# Density of states near the Fermi level, volume per atom and density of crystals of three elements

For 13 crystals of three elements, I ran PBEsol calculations in VASP and collected the density of states near the Fermi level, volume per atom and density in the table below. Unlike the other columns, the mean atomic mass comes from the formula, not from the calculations.

| crystal | structure | DOS within 0.2 eV of the Fermi level (states/eV per atom) | volume per atom (Å³) | mean atomic mass (u) | density (g/cm³) |
|---|---|---|---|---|---|
| Fe3MoGe4 | R3 | 0.97 | 13.15 | 69 | 8.7 |
| LaPt2Si2 | P4/nmm | 0.53 | 17.88 | 117 | 10.9 |
| Al2NiAu | P3m1 | 0.40 | 14.65 | 77 | 8.8 |
| MnCr2Co | P3m1 | 1.39 | 10.69 | 54 | 8.5 |
| MgNiBi | half-Heusler | 0.48 | 19.66 | 97 | 8.2 |
| MgBC | P-6m2 | 0.17 | 8.66 | 16 | 3.0 |
| Al4AsN3 | Cm | 0.07 | 13.05 | 28 | 3.6 |
| GaIn3Bi4 | Pmm2 | 0.27 | 28.32 | 156 | 9.2 |
| ZnGaCu | Pmmm | 0.29 | 15.60 | 66 | 7.1 |
| Zr6VTe2 | P-62m | 0.86 | 20.96 | 95 | 7.5 |
| ZrNbO4 | P4/mmm | 0.72 | 10.46 | 41 | 6.6 |
| Cu4BiAs | P4mm | 0.33 | 15.52 | 90 | 9.6 |
| Co2PdPt | Pmmm | 1.16 | 12.80 | 105 | 13.6 |

GaIn3Bi4 has the largest volume per atom in the table at 28.32 Å³, and MgBC the smallest volume per atom at 8.66 Å³. There is a tendency for the mean atomic mass to be higher where the volume per atom is larger. Compare ZnGaCu with Co2PdPt: at 15.60 Å³ against 12.80 Å³, the volume per atom of ZnGaCu is larger, while its mean atomic mass of 66 u is lower than the 105 u of Co2PdPt. A close match in volume per atom does not mean a close mean atomic mass. Al4AsN3 and Co2PdPt have 13.05 Å³ and 12.80 Å³, but 28 u and 105 u.